### Calculated band gaps of crystals that contain sodium

Here we look at 15 crystals that contain sodium. Their band gaps, as listed below, are results of calculations with r2SCAN, performed in GPAW. It should be mentioned that the crystal structures were taken from an earlier relaxation with PBEsol. The mean atomic mass is included for comparison. It is fixed by the formula and is not a computed result.

| crystal | structure | mean atomic mass (u) | band gap (eV) |
|---|---|---|---|
| NaAu2Sb | Heusler | 134.7 | 0.00 |
| NaAs3 | R-3m | 61.9 | 0.00 |
| Na6BiSb | P-6m2 | 58.6 | 0.60 |
| Na2MnCoAs2 | P-4m2 | 51.6 | 0.00 |
| NaHgAs3O6 | R3 | 49.5 | 2.04 |
| Na2SnAs2S6 | P-3 | 46.1 | 1.28 |
| NaTi2AsC | P4mm | 41.1 | 0.00 |
| NaLi2Sb | Heusler | 39.7 | 1.21 |
| Na2PdC2 | P-3m1 | 35.3 | 0.91 |
| K2NaCl3 | P-3m1 | 34.6 | 5.84 |
| NaCoO2 | R-3m | 28.5 | 1.73 |
| NaAlSi | half-Heusler | 26.0 | 0.62 |
| Na2S | antifluorite | 26.0 | 3.11 |
| NaSi | C2/c | 25.5 | 1.49 |
| NaH | rock salt | 12.0 | 4.41 |

There is a general tendency for the mean atomic mass to be lower where the band gap is larger. The trend does not hold for NaHgAs3O6 and NaAlSi. Although the band gap of NaHgAs3O6 is larger (2.04 eV compared with 0.62 eV), its mean atomic mass of 49.5 u is higher than the 26.0 u of NaAlSi. One more exception can be observed. Here K2NaCl3 shows a larger band gap than NaSi, with 5.84 eV against 1.49 eV, while the mean atomic mass of K2NaCl3 (34.6 u) is higher than that of NaSi (25.5 u).